Calculated density, Poisson's ratio and shear modulus of crystals that contain nitrogen

This table gives 9 crystals that contain nitrogen and their density, Poisson's ratio and shear modulus. All values come from HSE06 calculations run in the unnamed plane-wave code.

```
crystal	structure	density (g/cm³)	Poisson's ratio	shear modulus (GPa)
TaV2N3	R32	9.80	0.2051	272
TaNb2N3	R32	10.61	0.2095	259
TaMoN2	Pmma	12.47	0.2711	205
LuTaN2	P6_3/mmc	13.83	0.2081	202
GaN	rock salt	7.46	0.2295	165
ScAlN2	P-4m2	3.37	0.3321	66
TiGeN2O	Cc	3.56	0.3101	44
Cu3N	ReO3 type	6.11	0.3408	42
Au3N	ReO3 type	12.81	0.3810	28
```

- Among these crystals, the Poisson's ratio is highest for Au3N and lowest for TaV2N3. The values are 0.3810 and 0.2051.
- Most crystals with a higher Poisson's ratio show a lower shear modulus.
- TaNb2N3 and LuTaN2 are an exception. TaNb2N3 has the higher Poisson's ratio (0.2095 against 0.2081). Yet its shear modulus is higher, at 259 GPa against 202 GPa.
- The 4 crystals that contain tantalum have a mean Poisson's ratio of 0.2235. The others have a mean of 0.3187.